The table below contains 12 films that contain gallium. For each of them it gives the electron affinity, band gap, mean nearest-neighbour distance and ionisation energy, which were calculated with PBEsol using GPAW 26.7.0.

```
crystal          crystal structure                   film  electron affinity (eV)  band gap (eV)  mean nearest-neighbour distance (Å)  ionisation energy (eV)
LiGaS2(100)                 Pna2_1                  6.5 Å                    3.52           2.47                                 2.25                    5.99
GaIn2As3(11-20)               P3m1                  4.2 Å                    3.66           1.52                                 2.50                    5.18
GaP(110)               zinc blende                  3.9 Å                    3.83           1.81                                 2.31                    5.63
Ga2InSb3(11-20)               P3m1                  4.4 Å                    3.86           1.00                                 2.64                    4.86
VGaC2(11-20)                   R3m                  9.8 Å                    3.94           0.59                                 1.88                    4.52
Ga3SbAs2(010)                   Cc                 10.7 Å                    4.00           0.77                                 2.47                    4.77
Ga2Cu2Te3S(110)                  –  8 Å, S at the surface                    4.06           0.98                                 2.41                    5.04
AlGa4As5(100)                 Imm2                  8.1 Å                    4.08           0.99                                 2.45                    5.07
Al2GaSb2As(100)               Imm2                  8.5 Å                    4.18           0.80                                 2.52                    4.97
GaAs(110)              zinc blende                 14.1 Å                    4.23           0.70                                 2.45                    4.93
GaCuTeS(11-20)                 R3m                  6.0 Å                    4.68           0.27                                 2.32                    4.95
GaF3(10-10)                   R-3c                  7.2 Å                    5.99           3.57                                 1.84                    9.56
```

The band gap ranges from 0.27 eV for GaCuTeS(11-20) to 3.57 eV for GaF3(10-10). There is a tendency, with some exceptions, for the ionisation energy to be higher in crystals where the band gap is larger. Ga2InSb3(11-20) and Al2GaSb2As(100) go against this tendency. The band gap of Ga2InSb3(11-20) (1.00 eV) is larger than that of Al2GaSb2As(100) (0.80 eV), yet its ionisation energy (4.86 eV) is lower than the ionisation energy of Al2GaSb2As(100) (4.97 eV).